Calculated densities for crystals that contain boron

The following table contains calculated values: the densities of 7 crystals that contain boron, obtained with PBEsol in VASP. The mean atomic mass follows from the formula and is therefore not a calculated result.

```
crystal      structure  density (g/cm³)  mean atomic mass (u)
LuIr3B2         P6/mmm           16.434                 128.9
AlInB6As4P4         P1            4.379                  39.4
InB2PN2           P3m1            4.929                  32.6
VCrB2             C2/m            6.093                  31.1
B2PN             I-42d            3.252                  16.7
B6PN5               Cm            3.388                  13.8
BN            wurtzite            3.501                  12.4
```

The highest density is found for LuIr3B2 and the lowest for B2PN. As the mean atomic mass increases, the density mostly increases too.

AlInB6As4P4 and VCrB2 form an exception: with mean atomic mass values of 39.4 u and 31.1 u, the density of AlInB6As4P4 (4.379 g/cm³) is lower than that of VCrB2 (6.093 g/cm³). That AlInB6As4P4 is less dense than VCrB2, even with heavier atoms, follows from the greater room its atoms take up: the volume per atom is 14.938 Å³ for AlInB6As4P4 and 8.486 Å³ for VCrB2. The 4 crystals that contain nitrogen have a mean density of 3.768 g/cm³, while the others have one of 8.969 g/cm³.